**Crystals of space group R-3 that contain oxygen: minimum direct gap, formation energy and maximum atomic spin moment**

For 8 crystals of space group R-3 that contain oxygen, minimum direct gap, formation energy and maximum atomic spin moment were calculated with PBEsol, using GPAW 26.7.0.

```
crystal     minimum direct gap (eV)  formation energy (eV/atom)  max. spin moment of an atom (μB)
MgMnO3                          1.9                      −2.163                             2.627
MnZnO3                          1.5                      −1.609                             2.611
CaMnO3                          1.7                      −2.292                             2.600
BaNi2P2O8                       1.6                      −2.017                             1.587
BaNi2As2O8                      1.6                      −1.438                             1.553
BaNi2Sb2O8                      0.3                      −1.338                             1.503
BaNi2N2O8                       1.2                      −0.718                             1.483
BaV2Ni2O8                       1.0                      −2.041                             1.370
```

The maximum atomic spin moment is largest for MgMnO3, at 2.627 μB, and smallest for BaV2Ni2O8, at 1.370 μB. Crystals with a larger minimum direct gap mostly have a larger maximum atomic spin moment as well. The trend fails for BaNi2P2O8 against MnZnO3. Minimum direct gap: 1.6 eV and 1.5 eV. Maximum atomic spin moment: 1.587 μB and 2.611 μB. So BaNi2P2O8 has the larger minimum direct gap, yet its maximum atomic spin moment is smaller. Among the 5 crystals that contain nickel, the mean maximum atomic spin moment is 1.499 μB. Among the others it is 2.613 μB. Down one group the maximum atomic spin moment changes direction along the way, as the series BaNi2N2O8 1.483 μB, BaNi2P2O8 1.587 μB, BaNi2As2O8 1.553 μB, BaNi2Sb2O8 1.503 μB shows.